The table lists electron affinity, ionisation energy and band gap for 10 films with (010) faces. I calculated every value with HSE06@PBE, running GPAW. For the geometries, I used structures relaxed with r2SCAN.

| crystal | crystal structure | film | electron affinity (eV) | ionisation energy (eV) | band gap (eV) |
|---|---|---|---|---|---|
| Zn3SeS2(010) | Imm2 | 5.8 Å | 3.342 | 6.4 | 3.094 |
| MgPbS2(010) | Pmmn | 11.4 Å | 2.817 | 5.0 | 2.174 |
| NaHO(010) | P2_1/m | 6.8 Å | 1.314 | 5.6 | 4.299 |
| SiO2(010) | Cc | 4.4 Å | 2.274 | 9.7 | 7.402 |
| CaCl2(010) | Pnnm | 9.7 Å | 2.042 | 8.8 | 6.749 |
| SiGe3(010) | Imm2 | 19.6 Å, H-capped | 3.550 | 4.4 | 0.884 |
| AlGa4As5(010) | Cm | 8.1 Å | 3.727 | 5.4 | 1.721 |
| Y2Si2O7(010) | P2_1/c | 16.2 Å | 1.836 | 7.7 | 5.902 |
| MgZnO2(010) | Pmc2_1 | 22.4 Å | 3.062 | 6.5 | 3.449 |
| Al2In3As3P2(010) | Cm | 8.3 Å | 3.763 | 5.7 | 1.913 |

SiO2(010) has the largest band gap in the table, at 7.402 eV, and SiGe3(010) the smallest, at 0.884 eV. Broadly speaking, a crystal with a higher ionisation energy also has a larger band gap, but the pattern is not strict. Zn3SeS2(010) and NaHO(010) go the other way. The ionisation energy is 6.4 eV for Zn3SeS2(010) and 5.6 eV for NaHO(010), so higher for Zn3SeS2(010), but the band gap of Zn3SeS2(010) is smaller, 3.094 eV against 4.299 eV. The 4 crystals that contain oxygen have a mean band gap of 5.263 eV, and the others one of 2.756 eV.